Crystals of the CsCl type: lattice parameter a and elastic constant C44

Each of the 8 crystals of the CsCl type below appears with its lattice parameter a and elastic constant C44. The values come from calculations with AM05 in SIESTA.

| crystal | a (Å) | C44 (GPa) |
|---|---|---|
| FeCo | 2.7958 | 154 |
| AlCo | 2.8262 | 155 |
| LiAu | 3.0642 | 52 |
| HfAu | 3.3525 | 46 |
| YAu | 3.5332 | 45 |
| SrHg | 3.8710 | 30 |
| SrTl | 4.0529 | 26 |
| SrMg | 4.1310 | 21 |

On the whole, the lattice parameter a falls as the elastic constant C44 rises: where the elastic constant C44 is higher, the lattice parameter a is mostly smaller. Compare AlCo with FeCo: the elastic constant C44 of AlCo, 155 GPa, exceeds that of FeCo, 154 GPa, yet the lattice parameter a of AlCo, 2.8262 Å, is larger than the 2.7958 Å of FeCo. Of all entries, SrMg shows the largest lattice parameter a (4.1310 Å), while FeCo shows the smallest (2.7958 Å).